The following table reports calculated longitudinal speed of sound, linear thermal expansion coefficient at 300 K, shear modulus and Debye temperature for 8 crystals of space group I-4m2 that contain oxygen. The calculations were made with PET-OMAD-S, and UPET 0.3.1 was used throughout.

```json
[
  {"crystal": "Lu2VAsO8", "longitudinal speed of sound (km/s)": 5.29, "linear thermal expansion at 300 K (×10⁻⁶/K)": 0.05, "shear modulus (GPa)": 53.13, "elastic Debye temperature (K)": 406.0},
  {"crystal": "YScP2O8", "longitudinal speed of sound (km/s)": 7.76, "linear thermal expansion at 300 K (×10⁻⁶/K)": 5.67, "shear modulus (GPa)": 70.66, "elastic Debye temperature (K)": 624.1},
  {"crystal": "LaYV2O8", "longitudinal speed of sound (km/s)": 6.21, "linear thermal expansion at 300 K (×10⁻⁶/K)": 2.82, "shear modulus (GPa)": 43.42, "elastic Debye temperature (K)": 430.3},
  {"crystal": "Y2AsPO8", "longitudinal speed of sound (km/s)": 6.86, "linear thermal expansion at 300 K (×10⁻⁶/K)": 4.73, "shear modulus (GPa)": 58.67, "elastic Debye temperature (K)": 515.2},
  {"crystal": "Zn2CdO3", "longitudinal speed of sound (km/s)": 5.21, "linear thermal expansion at 300 K (×10⁻⁶/K)": 3.24, "shear modulus (GPa)": 28.66, "elastic Debye temperature (K)": 308.4},
  {"crystal": "LuScP2O8", "longitudinal speed of sound (km/s)": 7.05, "linear thermal expansion at 300 K (×10⁻⁶/K)": 9.61, "shear modulus (GPa)": 75.88, "elastic Debye temperature (K)": 572.9},
  {"crystal": "LuYV2O8", "longitudinal speed of sound (km/s)": 6.04, "linear thermal expansion at 300 K (×10⁻⁶/K)": 4.83, "shear modulus (GPa)": 50.88, "elastic Debye temperature (K)": 441.3},
  {"crystal": "LuYP2O8", "longitudinal speed of sound (km/s)": 6.59, "linear thermal expansion at 300 K (×10⁻⁶/K)": 4.39, "shear modulus (GPa)": 70.88, "elastic Debye temperature (K)": 531.6}
]
```

Crystals with a larger linear thermal expansion coefficient at 300 K tend, on the whole, to have a higher Debye temperature as well. The tendency does not hold for LuYV2O8 and LuYP2O8. With a linear thermal expansion coefficient at 300 K of 4.83 ×10⁻⁶/K, LuYV2O8 lies above LuYP2O8 at 4.39 ×10⁻⁶/K, yet the Debye temperature of LuYV2O8 is lower, with 441.3 K against 531.6 K. Of the crystals listed, 4 contain phosphorus. Their mean linear thermal expansion coefficient at 300 K is 6.10 ×10⁻⁶/K, compared with 2.73 ×10⁻⁶/K for the others. The values of linear thermal expansion coefficient at 300 K lie between 0.05 ×10⁻⁶/K, found for Lu2VAsO8, and 9.61 ×10⁻⁶/K, found for LuScP2O8.